Work function and density of states near the Fermi level in a set of films with (111) faces

The table below lists the work function and density of states near the Fermi level of 17 films with (111) faces, and every value in it was calculated with PBE in SIESTA. The structures used here were not relaxed with the same method but had been relaxed beforehand with PBEsol.

| crystal | crystal structure | film | work function (eV) | DOS within 0.2 eV of the Fermi level (states/eV per atom) |
|---|---|---|---|---|
| Pd(111) | fcc | 13.4 Å | 5.19 | 2.218 |
| Ti2Ni(111) | antifluorite | 6.7 Å | 2.26 | 1.942 |
| Pd2Ru(111) | – | 13 Å, Ru at the surface | 5.10 | 1.645 |
| Sc3In(111) | – | 8 Å, In at the surface | 3.25 | 1.612 |
| AuPd3(111) | Cu3Au type | 6.8 Å | 5.38 | 1.575 |
| Rb2WCl6(111) | Fm-3m | 5.7 Å | 3.72 | 1.312 |
| NiMo3(111) | Cu3Au type | 6.6 Å | 4.41 | 1.300 |
| Fe(111) | bcc | 8.9 Å | 3.58 | 1.132 |
| Fe3Ni(111) | Cu3Au type | 4.0 Å | 4.59 | 1.109 |
| ScIr3(111) | Cu3Au type | 11.2 Å | 4.22 | 1.028 |
| W(111) | bcc | 6.4 Å | 3.62 | 0.909 |
| CoSi2(111) | fluorite | 18.4 Å | 5.00 | 0.475 |
| NiSi2(111) | fluorite | 6.2 Å | 4.44 | 0.428 |
| TiPd3(111) | Cu3Au type | 8.9 Å | 4.79 | 0.423 |
| Au(111) | fcc | 9.4 Å | 5.02 | 0.291 |
| La3H4Br2(111) | – | 10 Å, Br at the surface | 4.31 | 0.275 |
| LaH2(111) | – | 10 Å, H at the surface | 2.36 | 0.201 |

If we sort the table by density of states near the Fermi level, Pd(111) comes out on top with 2.218 states/eV per atom, and LaH2(111) sits at the bottom with 0.201 states/eV per atom. The work function and the density of states near the Fermi level do not seem to follow each other in any clear way for the crystals listed. A similar work function does not guarantee a similar density of states near the Fermi level, as NiMo3(111) and NiSi2(111) show. With 4.41 eV and 4.44 eV, their work function hardly differs, but the density of states near the Fermi level is 1.300 states/eV per atom and 0.428 states/eV per atom respectively.